We calculated band gap, surface energy and electron affinity for 11 films that contain tin. The runs used PBEsol in GPAW. Results are in the table.

| crystal | crystal structure | film | band gap (eV) | surface energy (J/m²) | electron affinity (eV) |
|---|---|---|---|---|---|
| SnF2(101) | P4_12_12 | 8.6 Å | 3.403 | 0.13 | 2.48 |
| CaSnO3(0001) | R-3 | 20.3 Å | 3.040 | 0.86 | 1.33 |
| BaSnS2(010) | P2_1/c | 6.0 Å | 1.957 | 0.23 | 1.99 |
| BaAg2SnSe4(010) | I222 | 3.7 Å | 1.823 | 0.25 | 3.86 |
| SnSe2(110) | I-42d | 8.2 Å | 1.125 | 0.52 | 4.81 |
| Ge2SnS3(11-20) | P3m1 | 3.8 Å | 1.107 | 0.20 | 3.81 |
| SnS(110) | rock salt | 8.1 Å | 0.829 | 0.24 | 3.75 |
| GeSnO4(100) | Cmmm | 12.9 Å | 0.799 | 1.19 | 7.21 |
| Ge2SnSe3(11-20) | P3m1 | 8.0 Å | 0.660 | 0.32 | 4.11 |
| SnPbSeS(11-20) | R3m | 10.5 Å | 0.405 | 0.40 | 3.92 |
| SiSnC2(11-20) | R3m | 10.0 Å | 0.401 | 2.02 | 4.66 |

Sorting by electron affinity roughly reverses the order by band gap. A larger electron affinity mostly means a smaller band gap. The trend fails for SnSe2(110) and SnPbSeS(11-20). Of the two, SnSe2(110) has the larger electron affinity, at 4.81 eV against 3.92 eV. Yet its band gap of 1.125 eV is larger than the 0.405 eV of SnPbSeS(11-20).

SnF2(101) has the largest band gap in the table, at 3.403 eV. SiSnC2(11-20) has the smallest, at 0.401 eV. Compare BaAg2SnSe4(010) and SnPbSeS(11-20). Electron affinity: 3.86 eV and 3.92 eV, almost equal. Band gap: 1.823 eV and 0.405 eV, clearly apart.